The table lists 12 crystals that contain platinum together with their net spin moment per atom and density of states near the Fermi level. All values were calculated with LDA in FLEUR. A different method, PBEsol, was used to relax the structures first.

```
crystal	net moment per atom (μB)	DOS within 0.2 eV of the Fermi level (states/eV per atom)
AlCoPt (half-Heusler)	0.57	1.33
Mn2Ni5Pt (P4/mmm)	1.05	1.30
MnFeCo3Pt3 (P4mm)	1.26	1.29
Co6PdPt (P4/mmm)	1.32	1.22
Fe2NiPt2 (I4mm)	1.29	1.11
Co7Pt (Fmm2)	1.43	0.89
Fe6CoPt (P4/mmm)	2.17	0.87
MnFePdPt (P4mm)	1.79	0.87
MnFePd3Pt3 (P2/m)	1.05	0.84
FeCoNiPt (Pmmm)	1.34	0.79
FePtB (Ima2)	0.71	0.79
Ti2MnAl2FePt2 (P-4m2)	0.11	0.38
```

For the density of states near the Fermi level, the two ends of the range are AlCoPt and Ti2MnAl2FePt2. AlCoPt sits at the top with 1.33 states/eV per atom, and Ti2MnAl2FePt2 sits at the bottom with 0.38 states/eV per atom. Knowing the density of states near the Fermi level of a crystal here tells us little about its net spin moment per atom. The two are not clearly related. It helps to look at a subset. Among the crystals, 8 contain iron. Their mean density of states near the Fermi level is 0.87 states/eV per atom, against 1.19 states/eV per atom for the remaining ones.